Films that contain oxygen: mean nearest-neighbour distance and ionisation energy

Below are mean nearest-neighbour distance and ionisation energy of 16 films that contain oxygen. All values were calculated with r2SCAN in the unnamed plane-wave code.

| crystal | crystal structure | film | mean nearest-neighbour distance (Å) | ionisation energy (eV) |
|---|---|---|---|---|
| BaSb2O6(11-20) | P-31m | 5.4 Å | 1.98 | 6.460 |
| Li2TaNbO6(11-20) | R-3 | 7.7 Å | 1.92 | 7.187 |
| LaYO3(001) | C2/m | 22.9 Å | 2.28 | 5.232 |
| HfSiO4(110) | I4_1/amd | 9.4 Å | 1.71 | 8.217 |
| CaSnO3(10-11) | R-3 | 18.2 Å | 2.08 | 5.223 |
| LiNbO3(0001) | R-3 | 4.7 Å | 1.90 | 6.920 |
| ScHfTaO6(100) | P4_2nm | 9.6 Å | 1.95 | 8.089 |
| CrIn2TeO8(010) | Cmmm | 10.3 Å | 1.95 | 6.659 |
| Sr3Al2O6(101) | I4/mmm | 7.4 Å | 2.02 | 4.740 |
| SiO2(0001) | P3_221 | 16.3 Å | 1.60 | 8.707 |
| Sr2ScBiO6(11-20) | R-3 | 5.8 Å | 2.09 | 5.713 |
| BaSrO2(11-20) | R-3m | 3.8 Å | 2.34 | 3.247 |
| TiO2(110) | P4_2/mnm | 13.0 Å | 1.86 | 7.706 |
| Sc2AlCu3O6(11-20) | – | 10 Å, Al at the surface | 1.86 | 5.248 |
| CO2(001) | P4_12_12 | 12.7 Å | 1.34 | 9.451 |
| SiGeO4(010) | Cmmm | 15.3 Å | 1.79 | 8.017 |

A larger mean nearest-neighbour distance generally goes with a lower ionisation energy here, though not in every case. Compare ScHfTaO6(100) and Sc2AlCu3O6(11-20). ScHfTaO6(100) has a larger mean nearest-neighbour distance (1.95 Å vs 1.86 Å), but its ionisation energy is higher: 8.089 eV vs 5.248 eV.